For 10 films with (010) faces, the table reports the density of states near the Fermi level and work function. All entries come from PBE calculations that we run in GPAW 26.7.0.

```
crystal,crystal structure,film,DOS within 0.2 eV of the Fermi level (states/eV per atom),work function (eV)
PtSi(010),Pnma,7.3 Å,0.4,4.87
WMoSi2Ge2(010),Cm,6.6 Å,0.8,4.72
ZrNiSi2(010),Pmn2_1,17.2 Å,0.4,3.30
BeAl2Ni3(010),Cmmm,12.0 Å,0.5,4.63
NbTe2(010),C2/m,3.6 Å,1.0,4.91
W3Si5Ge(010),Fmm2,6.9 Å,0.7,4.35
TiRe(010),Cmmm,9.1 Å,1.2,4.77
PtIrSiGe(010),P2_1/m,5.5 Å,0.5,4.70
CaLa5(010),C2/m,5.6 Å,2.2,2.82
BaSrMg2(010),–,"8 Å, Ba at the surface",1.0,2.69
```

We find no clear trend linking the density of states near the Fermi level to the work function across these crystals. NbTe2(010) has the largest work function in the table (4.91 eV), and BaSrMg2(010) has the smallest work function (2.69 eV).